# Results for crystals of space group P-43m: shear modulus, bulk modulus and mean nearest-neighbour distance

Using Quantum ESPRESSO 7.5 at the PBEsol level, we calculated the shear modulus, bulk modulus and mean nearest-neighbour distance of 13 crystals of space group P-43m. The results are tabulated below.

```json
[
  {"crystal": "GaB3N4", "shear modulus (GPa)": 238.1, "bulk modulus (GPa)": 316, "mean nearest-neighbour distance (Å)": 1.647},
  {"crystal": "B4SbP3", "shear modulus (GPa)": 132.9, "bulk modulus (GPa)": 148, "mean nearest-neighbour distance (Å)": 2.015},
  {"crystal": "Nb4Fe4Sb3As", "shear modulus (GPa)": 90.3, "bulk modulus (GPa)": 188, "mean nearest-neighbour distance (Å)": 2.510},
  {"crystal": "Li4Al4SiGe3", "shear modulus (GPa)": 51.7, "bulk modulus (GPa)": 62, "mean nearest-neighbour distance (Å)": 2.561},
  {"crystal": "Ti3SiC4", "shear modulus (GPa)": 47.2, "bulk modulus (GPa)": 180, "mean nearest-neighbour distance (Å)": 1.955},
  {"crystal": "Ga4SbP3", "shear modulus (GPa)": 45.3, "bulk modulus (GPa)": 74, "mean nearest-neighbour distance (Å)": 2.409},
  {"crystal": "Al4SbP3", "shear modulus (GPa)": 40.5, "bulk modulus (GPa)": 76, "mean nearest-neighbour distance (Å)": 2.421},
  {"crystal": "ZnCd3Se4", "shear modulus (GPa)": 17.8, "bulk modulus (GPa)": 55, "mean nearest-neighbour distance (Å)": 2.524},
  {"crystal": "Cd4SeS3", "shear modulus (GPa)": 16.8, "bulk modulus (GPa)": 59, "mean nearest-neighbour distance (Å)": 2.544},
  {"crystal": "Cd4Se3S", "shear modulus (GPa)": 15.8, "bulk modulus (GPa)": 54, "mean nearest-neighbour distance (Å)": 2.577},
  {"crystal": "Cu4ICl3", "shear modulus (GPa)": 12.4, "bulk modulus (GPa)": 59, "mean nearest-neighbour distance (Å)": 2.335},
  {"crystal": "Hg4Te3S", "shear modulus (GPa)": 10.3, "bulk modulus (GPa)": 46, "mean nearest-neighbour distance (Å)": 2.679},
  {"crystal": "Na3LiBr4", "shear modulus (GPa)": 2.6, "bulk modulus (GPa)": 16, "mean nearest-neighbour distance (Å)": 2.650}
]
```

In terms of bulk modulus, the extremes are GaB3N4 (316 GPa) and Na3LiBr4 (16 GPa). Sorting the table by shear modulus shows the bulk modulus generally increasing as well, with some exceptions. Li4Al4SiGe3 and Al4SbP3 go against this tendency. Li4Al4SiGe3 has the higher shear modulus (51.7 GPa against 40.5 GPa), yet its bulk modulus is lower (62 GPa against 76 GPa). A steady fall in the bulk modulus is seen when a single element is taken down its group: B4SbP3 148 GPa, Al4SbP3 76 GPa, Ga4SbP3 74 GPa.